# Computed band gap, electron affinity and ionisation energy for a set of films that contain hydrogen

Calculations with HSE06, carried out in VASP, gave the band gap, electron affinity and ionisation energy of 7 films that contain hydrogen shown in the table. All crystal structures had been relaxed with PBE before these calculations.

| crystal | crystal structure | film | band gap (eV) | electron affinity (eV) | ionisation energy (eV) |
|---|---|---|---|---|---|
| LiCuH2(110) | I-42d | 9.0 Å | 2.8 | 2.241 | 5.08 |
| BaHCl(100) | P4/nmm | 11.1 Å | 4.4 | 1.055 | 5.50 |
| CsH(110) | CsCl type | 21.8 Å | 2.7 | 0.790 | 3.48 |
| Li2HIO(001) | Pnma | 13.2 Å | 4.8 | 1.754 | 6.52 |
| Li2PdH4(101) | I4/mmm | 11.0 Å | 2.8 | 3.439 | 6.28 |
| Ca2HN(11-20) | P-3m1 | 5.3 Å | 1.2 | 1.688 | 2.91 |
| LiMgH3(11-20) | R3c | 5.0 Å | 4.0 | 1.906 | 5.87 |

The band gap was largest for Li2HIO(001) (4.8 eV) and smallest for Ca2HN(11-20) (1.2 eV). A tendency was seen for the ionisation energy to be higher in crystals with a larger band gap. The trend was broken by BaHCl(100) and Li2PdH4(101): although the band gap was larger for BaHCl(100) (4.4 eV) than for Li2PdH4(101) (2.8 eV), the ionisation energy of BaHCl(100) was lower, at 5.50 eV against 6.28 eV.